**Calculated mean nearest-neighbour distance and formation energy for crystals that contain sulfur**

Below you'll find mean nearest-neighbour distance and formation energy of 12 crystals that contain sulfur, as calculated with SevenNet-l3i5 in SevenNet 0.13.0.

| crystal | structure | mean nearest-neighbour distance (Å) | formation energy (eV/atom) |
|---|---|---|---|
| FeNi2S4 | spinel | 2.16 | -0.390 |
| Li4ZrS3O | Cmc2_1 | 2.18 | -1.602 |
| Ni2AsPS2 | P2_1 | 2.26 | -0.365 |
| NbV2MoS8 | Pmmm | 2.36 | -0.642 |
| Ta2S5 | Cmmm | 2.38 | -0.675 |
| Zn4Te2SeS | Cm | 2.48 | -0.589 |
| MgZn3S4 | Pm-3m | 2.58 | -0.731 |
| BaSrPb2S6 | I-42m | 2.63 | -0.932 |
| ZrS2 | Pnma | 2.64 | -1.419 |
| KS | P-62m | 2.67 | -0.965 |
| ZnPb5Se2S4 | C2/m | 2.71 | -0.505 |
| GeBiSbS4 | I-4m2 | 2.76 | -0.184 |

No clear trend links mean nearest-neighbour distance to formation energy in this set. Of all entries, GeBiSbS4 shows the largest mean nearest-neighbour distance, 2.76 Å, and FeNi2S4 the smallest, 2.16 Å. FeNi2S4 and Li4ZrS3O have nearly the same mean nearest-neighbour distance (2.16 Å and 2.18 Å), yet their formation energy differs clearly, -0.390 eV/atom against -1.602 eV/atom.

Whether every crystal here can be made is not something these calculations show. Some are known only on paper.